We ran PBE calculations in VASP on 8 crystals of space group Fdd2 that contain nickel, and the table shows the resulting lattice parameters a. Note on the columns: the mean atomic mass follows from the formula alone and does not depend on the calculations.

| crystal | mean atomic mass (u) | a (Å) |
|---|---|---|
| Ba2AlNi2 | 83.8 | 10.544 |
| Sr2AlNi2 | 63.9 | 10.027 |
| Ca2Ni2Ge | 54.0 | 9.383 |
| Dy2Ni2Si | 94.1 | 9.135 |
| NiRuC | 57.3 | 9.126 |
| NiIrC | 87.6 | 8.836 |
| NiPtC | 88.6 | 8.510 |
| NiCuB | 44.3 | 8.297 |

The mean atomic mass does not follow the lattice parameter a in any recognisable pattern across this set.